Interlayer binding energy and band gap across sheets that contain selenium

For 7 sheets that contain selenium, the interlayer binding energy and band gap were computed at the r2SCAN+rVV10 level with VASP 6.6.1. The table gives the results.

```
crystal,form,binding energy of the two layers (J/m²),band gap (eV)
ZrSeS,"turned 180°, S over Zr",0.2572,0.953
Ge2BiSbSe5,"turned 180°, Se over a deeper Se",0.2971,0.575
PtSeS,"turned 180°, Se over S",0.1709,1.094
GeSb2Se4,"parallel, Se over Ge",0.2889,0.000
InSe,"parallel, Se over Se",0.1324,1.673
BiSbTe2Se,"turned 180°, Te over Se",0.2917,0.684
PtSe2,"parallel, Se over Se",0.1772,1.208
```

- As the band gap grows, the interlayer binding energy tends to fall, though not in every case.
- An exception appears between Ge2BiSbSe5 (band gap 0.575 eV, interlayer binding energy 0.2971 J/m²) and GeSb2Se4 (band gap 0.000 eV, interlayer binding energy 0.2889 J/m²). The band gap is larger for Ge2BiSbSe5, but its interlayer binding energy is higher.
- The 3 crystals that contain antimony have a mean band gap of 0.420 eV, the others one of 1.232 eV.
- The band gap is largest for InSe at 1.673 eV and smallest for GeSb2Se4 at 0.000 eV.